# Calculated density and volume per atom for crystals of space group C2/m

We ran PBE calculations in VASP on 9 crystals of space group C2/m, and what you see in the table are the resulting density and volume per atom. The mean atomic mass isn't something we calculated. It follows directly from the formula.

\begin{tabular}{lrrr}
\hline
crystal & mean atomic mass (u) & density (g/cm³) & volume per atom (Å³) \\
\hline
TiSi2 & 34.68 & 3.9 & 14.8 \\
Al2As5 & 61.22 & 4.2 & 24.3 \\
Sn2H3Br & 53.39 & 5.1 & 17.5 \\
Sc2GeTe4 & 96.13 & 5.3 & 30.3 \\
Zr3S2 & 67.56 & 5.8 & 19.4 \\
Nb & 92.91 & 8.5 & 18.1 \\
WSi2 & 80.00 & 9.0 & 14.8 \\
Mo & 95.95 & 9.7 & 16.5 \\
Ta2W & 181.91 & 17.3 & 17.4 \\
\hline
\end{tabular}

For density, the two ends are Ta2W at 17.3 g/cm³ and TiSi2 at 3.9 g/cm³. If you sort by density, you'll see that the mean atomic mass mostly goes up along with it, so a higher density tends to come with a higher mean atomic mass. Not every crystal fits, though. WSi2 has a density of 9.0 g/cm³ against 5.3 g/cm³ for Sc2GeTe4, but its mean atomic mass, at 80.00 u, is lower than the 96.13 u of Sc2GeTe4. Why is Sc2GeTe4 less dense than WSi2 when its atoms are heavier? Because each atom occupies 30.3 Å³, against 14.8 Å³ for WSi2. Density is mass over volume, so the extra space more than makes up for the extra mass.